The table below holds the mean nearest-neighbour distance and formation energy of 10 crystals with the antifluorite structure, obtained from AM05 calculations performed in SIESTA. The mean atomic mass requires no calculation, as the formula determines it.

| crystal | mean nearest-neighbour distance (Å) | mean atomic mass (u) | formation energy (eV/atom) |
|---|---|---|---|
| Cu2S | 2.38 | 53.1 | -0.0036 |
| In2Ni | 2.66 | 96.1 | -0.0237 |
| Ti2Ni | 2.49 | 51.5 | 0.1351 |
| Al2W | 2.62 | 79.3 | 0.8205 |
| V2Ni | 2.38 | 53.5 | 0.5613 |
| In2Ag | 2.85 | 112.5 | 0.0133 |
| In2Au | 2.83 | 142.2 | -0.1879 |
| Cu2Se | 2.50 | 68.7 | 0.1505 |
| In2Cu | 2.72 | 97.7 | 0.0361 |
| Cu2Te | 2.65 | 84.9 | 0.2975 |

A larger mean nearest-neighbour distance mostly goes with a higher mean atomic mass. The trend does not hold for Ti2Ni and V2Ni. Although the mean nearest-neighbour distance of Ti2Ni is larger (2.49 Å versus 2.38 Å), its mean atomic mass, 51.5 u, is lower than that of V2Ni, 53.5 u. Going down the group for the varied element, the mean nearest-neighbour distance increases at every step (Cu2S 2.38 Å, Cu2Se 2.50 Å, Cu2Te 2.65 Å).